The table lists elastic constant C12 and maximum zone-centre phonon frequency without LO shift for 16 crystals that contain nickel, all calculated with MACE-MPA-0 in MACE.

```
crystal     structure  C12 (GPa)  max. phonon at Γ, no LO shift (cm⁻¹)
Fe3Co3Ni4        P4mm       76.7                                   254
Fe4Co3Ni        Im-3m      170.1                                   268
Co3Ni2Ru         P3m1      160.7                                   256
NiRu2           P-3m1      172.1                                   207
NiRu2Si2Ge     P4/mmm      160.2                                   319
NiMo3           Pm-3n      189.4                                   207
Fe8Co7Ni       P4/mmm      164.5                                   265
Ni6PtSn        P4/mmm      146.8                                   238
Co3Ni3PtW       P-4m2      171.6                                   224
Co3NiSi3Ge         R3      152.4                                   386
Al5NiW2        P4/mmm      193.8                                   346
Ni2AgSn         F-43m      131.0                                   178
NiRuSiGe         P4mm      138.6                                   304
Co3Ni          P4/mmm       88.9                                   236
BaNi2AsP         P4mm       24.1                                   307
NiSnSe          P2_13       63.3                                   219
```

No clear trend links the maximum zone-centre phonon frequency without LO shift to the elastic constant C12 here. Of all entries, Co3NiSi3Ge shows the highest maximum zone-centre phonon frequency without LO shift (386 cm⁻¹) and Ni2AgSn the lowest (178 cm⁻¹). For the 3 entries that contain germanium, the mean maximum zone-centre phonon frequency without LO shift comes to 336 cm⁻¹, against 247 cm⁻¹ for the others.